So we have 10 crystals that contain palladium. For each, the table shows the volume per atom and degree of spin polarisation near the Fermi level, calculated with PBEsol. The code was GPAW.

```
crystal             volume per atom (Å³)  degree of spin polarisation (%)
PdRuGe (P4/nmm)                    15.03                              0.7
MnPd7 (Cmmm)                       14.46                             11.0
MnPd5 (Cmmm)                       14.41                             15.1
FePd6Pt (P4/mmm)                   14.37                             21.3
Mn2FePd4Pt (Pmm2)                  14.14                             25.0
AlFeNi3Pd3 (P-4m2)                 12.55                             41.2
FeNiPdPt (P4/mmm)                  13.11                             58.3
Co2Ni2PdPt3 (P4mm)                 12.88                             60.8
Co2Pd (I4/mcm)                     13.23                             76.9
VPd3 (Cu3Au type)                  14.19                             90.0
```

Put the volume per atom next to the degree of spin polarisation near the Fermi level. Mostly, when one goes up, the other goes down. But look at VPd3 and AlFeNi3Pd3. VPd3 has the larger volume per atom, 14.19 Å³ against 12.55 Å³. Yet its degree of spin polarisation near the Fermi level is higher: 90.0 % against 41.2 %. Average the volume per atom over the 3 crystals that contain nickel. You get 12.85 Å³. Over the rest, 14.26 Å³. The volume per atom runs from 12.55 Å³ for AlFeNi3Pd3 up to 15.03 Å³ for PdRuGe. Compare Mn2FePd4Pt and VPd3. The volume per atom is almost the same, 14.14 Å³ and 14.19 Å³. The degree of spin polarisation near the Fermi level isn't: 25.0 % against 90.0 %.